Below are 6 crystals of space group P-43m with their elastic constant C12, minimum optical phonon frequency, effective electron mass and lattice parameter a. Each value was computed in SIESTA 5.4.2 at the PBE+D3(BJ) level.

```
crystal    C12 (GPa)  min. optical phonon at Γ (cm⁻¹)  electron mass (mₑ)  a (Å)
Zn3CdO4        145.2                            98.25                0.09   4.69
Mg3Ag2Te4       36.8                            24.77                0.10   6.52
CaZn3O4         99.2                           110.18                0.25   4.73
Mg3Ag2S4        44.7                            56.79                0.15   5.86
Na2Cd3Te4       26.8                            25.56                0.11   6.67
Mg3Ag2Se4       42.2                            31.70                0.10   6.13
```

The elastic constant C12 falls with the lattice parameter a in every single step of the sorted table. Among the 3 crystals that contain magnesium, the mean elastic constant C12 is 41.2 GPa. Among the others it is 90.4 GPa.